## Results for crystals of space group Imm2: longitudinal speed of sound, bulk modulus and formation energy

The values in the table come from MACE-MPA-0 calculations in MACE 0.3.16 and give the longitudinal speed of sound, bulk modulus and formation energy of 10 crystals of space group Imm2.

```
crystal    longitudinal speed of sound (km/s)  bulk modulus (GPa)  formation energy (eV/atom)
HfTa2NbO8                                 6.2               235.1                      -2.935
SiSn                                      4.4                55.8                       0.210
Al5CoPd3                                  5.4               132.1                      -0.631
Ga3SbP2                                   5.0                67.7                      -0.320
Si2N2O                                   10.6               180.9                      -1.710
MgZn4S3O2                                 5.5                78.0                      -1.234
Mg2GeH2O5                                 5.8                59.5                      -2.076
Al2In3P5                                  5.9                83.1                      -0.386
TaNb3P4                                   6.6               194.0                      -0.965
In3SbAs2                                  3.6                45.5                      -0.191
```

The table shows a general tendency for the longitudinal speed of sound to increase along with the bulk modulus, although not in every case. Compared with Si2N2O, HfTa2NbO8 has a higher bulk modulus, 235.1 GPa against 180.9 GPa, but a longitudinal speed of sound that is lower, 6.2 km/s against 10.6 km/s. The bulk modulus is highest for HfTa2NbO8, at 235.1 GPa, and lowest for In3SbAs2, at 45.5 GPa.